Values of electron affinity, band gap and ionisation energy in a set of films with (100) faces

For 11 films with (100) faces, the electron affinity, band gap and ionisation energy were calculated with HSE06@PBE using GPAW, and the results are collected below. Crystal structures were taken from earlier PBE relaxations.

```json
[
  {"crystal": "GaAlP2(100)", "crystal structure": "P-4m2", "film": "5.8 Å", "electron affinity (eV)": 4.842, "band gap (eV)": 1.2, "ionisation energy (eV)": 6.0},
  {"crystal": "LiBeAs(100)", "crystal structure": "P4/nmm", "film": "7.5 Å", "electron affinity (eV)": 2.519, "band gap (eV)": 1.9, "ionisation energy (eV)": 4.5},
  {"crystal": "GaAlN2(100)", "crystal structure": "Pmn2_1", "film": "6.3 Å", "electron affinity (eV)": 3.283, "band gap (eV)": 3.5, "ionisation energy (eV)": 6.8},
  {"crystal": "BiSbSe3(100)", "crystal structure": "Pnma", "film": "17.4 Å", "electron affinity (eV)": 4.225, "band gap (eV)": 1.4, "ionisation energy (eV)": 5.7},
  {"crystal": "ZrO2(100)", "crystal structure": "I4_1/amd", "film": "10.1 Å", "electron affinity (eV)": 2.057, "band gap (eV)": 5.7, "ionisation energy (eV)": 7.7},
  {"crystal": "GaIn2AsP2(100)", "crystal structure": "Imm2", "film": "4.2 Å", "electron affinity (eV)": 3.315, "band gap (eV)": 2.5, "ionisation energy (eV)": 5.8},
  {"crystal": "AlGa2InO6(100)", "crystal structure": "–", "film": "12 Å, In at the surface", "electron affinity (eV)": 3.989, "band gap (eV)": 3.8, "ionisation energy (eV)": 7.8},
  {"crystal": "LiP5(100)", "crystal structure": "Pna2_1", "film": "5.2 Å", "electron affinity (eV)": 3.620, "band gap (eV)": 1.3, "ionisation energy (eV)": 5.0},
  {"crystal": "GeO2(100)", "crystal structure": "Pbcn", "film": "4.4 Å", "electron affinity (eV)": 5.622, "band gap (eV)": 3.8, "ionisation energy (eV)": 9.4},
  {"crystal": "Ga4InP5(100)", "crystal structure": "Imm2", "film": "4.0 Å", "electron affinity (eV)": 3.440, "band gap (eV)": 2.6, "ionisation energy (eV)": 6.0},
  {"crystal": "BaSrF4(100)", "crystal structure": "Pmn2_1", "film": "6.0 Å", "electron affinity (eV)": 1.110, "band gap (eV)": 7.8, "ionisation energy (eV)": 9.0}
]
```

The ionisation energy is usually higher where the band gap is larger. Compared with GaAlP2(100), LiBeAs(100) has a larger band gap (1.9 eV versus 1.2 eV) and yet a lower ionisation energy (4.5 eV versus 6.0 eV). For the 4 crystals that contain phosphorus, the mean band gap comes to 1.9 eV. The other crystals average 4.0 eV. GaAlP2(100) sits at the bottom of the band gap range with 1.2 eV, and BaSrF4(100) at the top with 7.8 eV.